### Ionisation energy, electron affinity and band gap of films with (010) faces that contain nitrogen

The table lists the ionisation energy, electron affinity and band gap of 11 films with (010) faces that contain nitrogen, as calculated with PBE in CP2K 2026.2. The calculations were done on structures that had previously been relaxed with PBEsol.

| crystal | crystal structure | film | ionisation energy (eV) | electron affinity (eV) | band gap (eV) |
|---|---|---|---|---|---|
| NaLiH4N2(010) | Fdd2 | 10.5 Å | 3.9 | 1.5 | 2.352 |
| BaCSNCl(010) | P2_1/m | 11.4 Å | 5.6 | 1.6 | 3.925 |
| Sc4AlInN6(010) | C2/m | 14.1 Å | 3.4 | 2.9 | 0.550 |
| Lu3InN4(010) | C2/m | 6.7 Å | 3.7 | 3.0 | 0.682 |
| GaAl3N4(010) | Cm | 7.8 Å | 5.7 | 3.1 | 2.533 |
| AlBN2(010) | Pmc2_1 | 20.1 Å | 5.3 | 3.2 | 2.043 |
| AlGa2N3(010) | Imm2 | 4.7 Å | 5.3 | 4.0 | 1.302 |
| Ga2AsN(010) | Cm | 16.0 Å | 5.1 | 4.1 | 1.043 |
| GaInN2(010) | Pmc2_1 | 5.8 Å | 5.2 | 4.2 | 0.992 |
| Al5InN6(010) | C2/m | 8.9 Å | 4.6 | 4.3 | 0.294 |
| Ge2N2O(010) | Cmc2_1 | 5.8 Å | 6.4 | 4.7 | 1.702 |

Crystals with a higher ionisation energy tend to have a larger band gap as well. An exception is found for AlGa2N3(010) and NaLiH4N2(010): the ionisation energy of AlGa2N3(010) is higher (5.3 eV against 3.9 eV), yet its band gap is smaller (1.302 eV against 2.352 eV). For Al5InN6(010) and Lu3InN4(010), too, the tendency does not hold. The ionisation energy of Al5InN6(010) is higher (4.6 eV against 3.7 eV), but a band gap of 0.294 eV is calculated for Al5InN6(010), which is smaller than the 0.682 eV obtained for Lu3InN4(010). The 4 crystals that contain indium have a mean band gap of 0.630 eV, the others one of 2.129 eV. For BaCSNCl(010), a band gap of 3.925 eV is calculated, which is the largest in the table. The smallest band gap is that of Al5InN6(010), 0.294 eV.